# Crystals that contain carbon: density and volume per atom

The table lists density and volume per atom for 11 crystals that contain carbon, calculated with PBE in VASP. Unlike the other columns, mean atomic mass is taken from the formula rather than calculated.

| crystal | mean atomic mass (u) | density (g/cm³) | volume per atom (Å³) |
|---|---|---|---|
| CO2 (P6_3/mmc) | 15 | 2.288 | 10.65 |
| Si9C5 (R3m) | 22 | 2.970 | 12.49 |
| Si6SnC (P-42m) | 37 | 3.270 | 18.99 |
| LiZr4AlC2 (P-6m2) | 53 | 4.811 | 18.25 |
| LaAl2C (P6_222) | 51 | 4.813 | 17.67 |
| La2C (R-3m) | 97 | 5.739 | 27.95 |
| La2C3 (I-43d) | 63 | 6.082 | 17.14 |
| Cu3CS (Amm2) | 47 | 6.270 | 12.43 |
| Nb2C (P-31m) | 66 | 7.683 | 14.25 |
| TaSiSnC (P3m1) | 85 | 8.646 | 16.31 |
| TaNbC2 (P3m1) | 74 | 10.993 | 11.25 |

By and large, the crystals with the higher density are also those with the higher mean atomic mass. Nb2C and La2C break the pattern. The density of Nb2C is higher (7.683 g/cm³ against 5.739 g/cm³), but its mean atomic mass is lower (66 u against 97 u). Density is mean atomic mass over volume per atom. For La2C the heavier atoms are outweighed by a larger volume per atom (27.95 Å³ against 14.25 Å³ for Nb2C), so La2C is the less dense of the two. Cu3CS likewise runs against the trend. Its density of 6.270 g/cm³ is higher than the 4.811 g/cm³ of LiZr4AlC2, while its mean atomic mass of 47 u is lower than the 53 u of LiZr4AlC2. Although its atoms are heavier, LiZr4AlC2 is less dense than Cu3CS. They take up more room, 18.25 Å³ per atom compared with 12.43 Å³, and since density is mean atomic mass over volume per atom, this decides it. The density is highest for TaNbC2, at 10.993 g/cm³, and lowest for CO2, at 2.288 g/cm³.